Minimum direct gaps of crystals that contain lead

We report here the minimum direct gaps of 11 crystals that contain lead, as calculated at the TPSS level in VASP. All calculations were carried out on structures relaxed beforehand with PBEsol. The mean atomic mass given in the table is derived from the composition alone and is not a result of the calculations. It should be borne in mind that some of these crystals are purely hypothetical, and calculations of this type do not reveal which of them can be made.

| crystal | structure | minimum direct gap (eV) | mean atomic mass (u) |
|---|---|---|---|
| PbTiO3 | cubic perovskite | 1.6 | 60.6 |
| ZrTiPb2O6 | I4mm | 2.7 | 64.9 |
| ScTaPb2O6 | Fm-3m | 2.6 | 73.6 |
| PbF2 | P2_12_12_1 | 4.5 | 81.7 |
| BePbSeS | P3m1 | 0.7 | 81.8 |
| ZrPbSeO2 | P4/mmm | 1.1 | 81.9 |
| Ge3PbSe4 | Cm | 0.2 | 92.6 |
| ZnPbSeS | P3m1 | 1.6 | 95.9 |
| PbS | rock salt | 0.3 | 119.6 |
| Pb5Te2Se2S | Imm2 | 0.3 | 148.1 |
| PbTe | rock salt | 0.8 | 167.4 |

Values of the minimum direct gap range from 0.2 eV for Ge3PbSe4 to 4.5 eV for PbF2. Broadly speaking, the mean atomic mass and the minimum direct gap move in opposite directions: where the former is higher, the latter is usually smaller. This tendency is not without exceptions. PbTe has a higher mean atomic mass than Ge3PbSe4 (167.4 u against 92.6 u), yet its minimum direct gap is larger (0.8 eV against 0.2 eV). With mean atomic masses of 81.7 u and 81.9 u, PbF2 and ZrPbSeO2 are nearly matched, but the minimum direct gap of PbF2 is 4.5 eV and that of ZrPbSeO2 is 1.1 eV.